Below are rigid-ion Morse values of mean nearest-neighbour distance and surface energy for 10 films with (001) faces that contain oxygen, obtained with LAMMPS.

```
crystal,crystal structure,film,mean nearest-neighbour distance (Å),surface energy (J/m²)
SiO2(001),rutile,6.7 Å,1.6305,2.6
Al2O3(001),C2/m,16.4 Å,1.7235,2.5
TiGeO4(001),P-42_1m,5.9 Å,1.7359,1.7
ZnGeO3(001),Pnma,10.0 Å,1.8858,1.9
SrZnO2(001),Pnma,16.9 Å,2.0934,1.2
Mg2ZnO3(001),Immm,17.9 Å,2.0755,2.0
MgTi2O5(001),Cmcm,4.9 Å,1.8167,1.4
BaO(001),rock salt,11.2 Å,2.7506,0.6
MgSiO3(001),C2/m,22.2 Å,1.6825,1.6
Ba2MnO3(001),C2/c,6.3 Å,2.2494,0.9
```

Extremes of surface energy: SiO2(001) at 2.6 J/m² and BaO(001) at 0.6 J/m². A higher surface energy tends to go with a smaller mean nearest-neighbour distance. Compared with MgSiO3(001), Mg2ZnO3(001) has a higher surface energy, 2.0 J/m² against 1.6 J/m², but a larger mean nearest-neighbour distance, 2.0755 Å against 1.6825 Å.